Calculations with r2SCAN in VASP provide the mean nearest-neighbour distance, minimum optical phonon frequency, Poisson's ratio and estimated Vickers hardness of 6 elemental crystals, which are given in the table below.

```
crystal        mean nearest-neighbour distance (Å)  min. optical phonon at Γ (cm⁻¹)  Poisson's ratio  estimated Vickers hardness (GPa)
C (Ia-3)                                    1.4498                           775.06           0.0371                              80.8
Si (Ia-3)                                   2.3168                           175.02           0.1743                              11.7
Ge (P4_32_12)                               2.4870                            63.44           0.1668                               8.3
Si (Cmcm)                                   2.3404                            59.32           0.2425                               8.0
Ge (P4_2/mnm)                               2.4572                            52.98           0.2349                               5.8
Sn (Cmcm)                                   2.8279                            17.50           0.2711                               3.1
```

The highest minimum optical phonon frequency is found for C and the lowest for Sn. For these crystals, the minimum optical phonon frequency and the estimated Vickers hardness place the entries in one and the same order.